The formation energy and band gap of 10 crystals of four elements were calculated with HSE06 in VASP and are gathered in the table that follows. Unlike the other columns, the mean atomic mass comes from the formula alone and not from the calculations.

```
crystal            formation energy (eV/atom)  band gap (eV)  mean atomic mass (u)
Al2Ga3SbP4 (R3m)                      -0.4876           0.69                 50.88
ZnAlPS (R3m)                          -0.8424           3.05                 38.85
Y3Sc2InN6 (C2/m)                      -1.5616           1.68                 46.29
ZnHg2PbSe4 (R3m)                      -0.4313           0.87                123.71
Zn4CdTe4Se (Imm2)                     -0.6437           1.90                 96.33
Ba2ZrTiO6 (Fm-3m)                     -3.3794           3.90                 50.97
Al5Ga3As4P4 (Cm)                      -0.3633           1.14                 47.98
Y2Cu3BiO6 (C2/m)                      -2.0163           3.69                 56.12
Cu2AgPSe4 (I-42m)                     -0.2604           1.45                 72.73
Na2AlGaTe4 (Pc)                       -0.7654           2.58                 81.64
```

On the whole, the formation energy runs against the band gap. Where the band gap is larger, the formation energy is usually lower. Compare Cu2AgPSe4 with Al2Ga3SbP4. The former has the larger band gap, 1.45 eV against 0.69 eV, but its formation energy is higher, -0.2604 eV/atom against -0.4876 eV/atom. At 3.90 eV, the band gap of Ba2ZrTiO6 is the largest listed, whereas that of Al2Ga3SbP4, at 0.69 eV, is the smallest.